**Calculated Young's modulus, elastic constant C13 and density for crystals of space group P6/mmm**

The Young's modulus, elastic constant C13 and density shown for these 11 crystals of space group P6/mmm come from PET-MAD-S 1.6 calculations run in UPET. The mean atomic mass is derived from the formula alone.

```
crystal,Young's modulus (GPa),C13 (GPa),density (g/cm³),mean atomic mass (u)
SrHg2,38.9,17.0,9.43,162.93
WSe3,67.6,24.3,5.60,105.19
CaAl2,91.7,32.1,2.32,31.35
WS3,102.9,34.6,4.29,70.00
YGa2,115.0,49.6,6.11,76.12
La2Al3Ga3Pt4,132.7,67.8,10.07,112.35
Sc2Nb2Al3,174.1,60.2,4.65,50.95
Nb4Al3,255.1,67.5,6.42,64.65
WO3,275.4,24.9,6.46,57.96
YB2,296.1,53.5,5.00,36.84
MoB2,351.0,153.2,7.43,39.19
```

Of the crystals listed, MoB2 has the highest elastic constant C13, at 153.2 GPa, and SrHg2 the lowest, at 17.0 GPa. In most cases, a crystal with a higher elastic constant C13 also has a higher Young's modulus. YGa2 has a higher elastic constant C13 than WO3 (49.6 GPa against 24.9 GPa). Its Young's modulus, at 115.0 GPa, is nevertheless lower than the 275.4 GPa of WO3. The elastic constant C13 follows no single direction along WO3 24.9 GPa, WS3 34.6 GPa, WSe3 24.3 GPa, where only one element changes down its group.